The gap between filled and empty levels and distance to the site's neighbours given here for 8 point defects in crystals that contain oxygen are calculated values, obtained with PBE+D3(BJ) in the unnamed code.

\begin{tabular}{lrrrr}
\hline
crystal & crystal structure & defect & gap between filled and empty levels (eV) & mean distance to neighbours (Å) \\
\hline
Te6Br2O11 & Cmcm & Cl-doped, cell of 38 atoms & 2.8 & 3.50 \\
Bi2SO5 & Aem2 & Sn-doped, cell of 32 atoms & 0.5 & 2.56 \\
CdSn2O3 & C2/m & F-doped, cell of 36 atoms & 0.0 & 2.47 \\
SnO & Pmn2\_1 & F-doped, cell of 32 atoms & 0.0 & 2.37 \\
MgZnH4O4 & C2/m & Sb-doped, cell of 40 atoms & 0.0 & 2.37 \\
MgSnO2 & Pm & Ga-doped, cell of 24 atoms & 0.0 & 1.95 \\
Bi2SeO5 & Aem2 & Zn-doped, cell of 32 atoms & 0.2 & 1.93 \\
CrO3 & Ama2 & Nb-doped, cell of 32 atoms & 0.7 & 1.87 \\
\hline
\end{tabular}

With 3.50 Å, the distance to the site's neighbours of Cl-doped Te6Br2O11 is the largest in the table. That of Nb-doped CrO3, 1.87 Å, is the smallest. No clear relation between the gap between filled and empty levels and the distance to the site's neighbours is apparent in this table.